Calculations with optB88-vdW in SIESTA 5.4.2 gave the density and volume per atom shown here for 20 crystals of three elements. Unlike the other quantities, the mean atomic mass requires no calculation beyond the formula.

```
crystal	structure	density (g/cm³)	mean atomic mass (u)	volume per atom (Å³)
Sr2RuH6	Fm-3m	4.3	31.37	12.143
Si6GeC	Cm	2.8	31.64	18.918
NaNbO3	R-3	4.2	32.78	13.017
Ga2PN	P-6m2	3.7	46.11	20.749
BaTiO3	cubic perovskite	6.0	46.64	12.945
TiWSi4	F222	6.7	57.34	14.239
AgGaS2	I-42d	4.4	60.43	22.565
Zn2SeS	F-43m	4.7	60.45	21.543
CdZnS2	R3m	4.3	60.48	23.217
Mg4Te3S	P-4m2	3.4	64.01	31.154
SnPbCl6	P312	3.7	67.33	30.610
HfSnS4	P2/m	5.1	70.91	22.941
NiICl	R3m	5.0	73.68	24.662
NaBiS2	R-3m	5.0	74.02	24.541
ZnCdSe2	P-3m1	5.5	83.93	25.273
Cd3Se2S	I4/mmm	6.5	87.87	22.433
BaIF	P4/nmm	5.4	94.41	29.223
MgCdTe2	I-42d	4.6	97.98	35.238
CuAuSn2	P3m1	9.5	124.48	21.734
La2AuPt	Amm2	10.5	167.47	26.514
```

Sr2RuH6 has the smallest volume per atom in the table, at 12.143 Å³. The largest volume per atom, 35.238 Å³, is found for MgCdTe2. Where the volume per atom is larger, the mean atomic mass is mostly higher as well. The tendency does not hold in every case. Compare Mg4Te3S and CuAuSn2: the former has the larger volume per atom (31.154 Å³ against 21.734 Å³), but its mean atomic mass is lower (64.01 u against 124.48 u). Volume per atom: 30.610 Å³ (SnPbCl6) against 22.433 Å³ (Cd3Se2S). Mean atomic mass: 67.33 u (SnPbCl6) against 87.87 u (Cd3Se2S). Here too the volume per atom of SnPbCl6 is larger and its mean atomic mass is lower, contrary to the tendency. For Zn2SeS and CuAuSn2, the volume per atom is 21.543 Å³ and 21.734 Å³ respectively, nearly the same, whereas the mean atomic mass is 60.45 u and 124.48 u.